### Calculated density and volume per atom for crystals that contain tin

The values below were calculated, not measured. They cover density and volume per atom for 8 crystals that contain tin and were obtained with PET-MAD-S 1.6 in UPET. The mean atomic mass was derived from the formula alone.

| crystal | density (g/cm³) | volume per atom (Å³) | mean atomic mass (u) |
|---|---|---|---|
| La3AgAu3Sn4 (Cm) | 9.54 | 25.16 | 144.6 |
| GeSn (P2/c) | 6.81 | 23.31 | 95.7 |
| ScAgSn (half-Heusler) | 6.61 | 22.74 | 90.5 |
| Si5Ge3Sn4 (Cm) | 4.30 | 26.83 | 69.4 |
| BeSnAs2 (I-42d) | 5.18 | 22.26 | 69.4 |
| SnGeSiC (P3m1) | 5.19 | 18.50 | 57.9 |
| Si7Sn (R3m) | 3.00 | 21.79 | 39.4 |
| SnSiO4 (Cc) | 3.40 | 17.13 | 35.1 |

On the whole, a higher mean atomic mass went with a larger volume per atom in this table. Against this tendency, GeSn had a higher mean atomic mass than Si5Ge3Sn4 (95.7 u and 69.4 u) but a smaller volume per atom (23.31 Å³ and 26.83 Å³). The largest volume per atom was found for Si5Ge3Sn4, at 26.83 Å³. The smallest volume per atom was that of SnSiO4, at 17.13 Å³.